We calculated the maximum atomic spin moments of 13 crystals of four elements with rSCAN, using VASP 6.6.1. The values are collected below. Before these calculations, all structures had been relaxed with r2SCAN. The column for mean atomic mass is taken from the formula of each crystal rather than calculated.

\begin{tabular}{lrrr}
\hline
crystal & structure & mean atomic mass (u) & max. spin moment of an atom (μB) \\
\hline
La2AlRuO6 & R-3 & 50.19 & 0.8 \\
SrMnInO4 & I4mm & 45.91 & 3.6 \\
BaFe2SnO6 & P4/mmm & 46.37 & 3.4 \\
In3Co3Ni2Pd4 & P3m1 & 88.69 & 2.1 \\
CsRbNi2Cl6 & P-6m2 & 54.85 & 1.6 \\
Rb2ZnNiCl6 & P-3m1 & 50.77 & 1.6 \\
Cs4CdNi3F12 & R-3m & 52.41 & 1.7 \\
Ti6VSiC4 & P-6m2 & 34.52 & 1.6 \\
La2FeBiO6 & R-3 & 63.86 & 4.1 \\
Cu2H3IO3 & R-3m & 33.89 & 0.6 \\
LaFe3B4O12 & R32 & 27.08 & 4.2 \\
BaY2FeO6 & R-3 & 46.70 & 3.5 \\
BaSc2FeO6 & R-3 & 37.91 & 1.9 \\
\hline
\end{tabular}

Knowing the maximum atomic spin moment of a crystal in this table says little about its mean atomic mass. Averaged over the 5 crystals that contain iron, the maximum atomic spin moment is 3.4 μB. For the rest it is 1.7 μB. LaFe3B4O12 has the largest maximum atomic spin moment, at 4.2 μB. Cu2H3IO3 has the smallest, at 0.6 μB. Not every crystal listed here is known to be possible to make, and some exist only as calculations.